## Table of mean nearest-neighbour distance and surface energy for films that contain oxygen

The calculations covered 10 films that contain oxygen. They were done in MACE with MACE-MPA-0. The table records the mean nearest-neighbour distance and surface energy for each.

| crystal | crystal structure | film | mean nearest-neighbour distance (Å) | surface energy (J/m²) |
|---|---|---|---|---|
| SiO2(0001) | P3_221 | 9.1 Å | 1.5990 | 2.20 |
| In2O3(11-20) | R-3c | 8.3 Å | 2.1192 | 1.21 |
| Mg2Sc6O(111) | Fm-3m | 5.2 Å | 2.4426 | 1.17 |
| Ge2N2O(110) | Cmc2_1 | 4.9 Å | 1.7732 | 1.16 |
| Al2Ga2GeO8(001) | C2/m | 22.9 Å | 1.8485 | 1.15 |
| TaAlO4(010) | Pbcn | 16.9 Å | 1.8688 | 1.06 |
| GeO2(110) | rutile | 12.5 Å | 1.8665 | 0.92 |
| TaNO(110) | C2/m | 7.4 Å | 1.9191 | 0.78 |
| LaCuO2(11-20) | R-3m | 3.9 Å | 1.9112 | 0.68 |
| TiTaO4(010) | Cmmm | 6.8 Å | 1.9538 | 0.43 |

We looked for a link between mean nearest-neighbour distance and surface energy. The table showed none that was clear. The mean nearest-neighbour distance ranged from 1.5990 Å for SiO2(0001) to 2.4426 Å for Mg2Sc6O(111).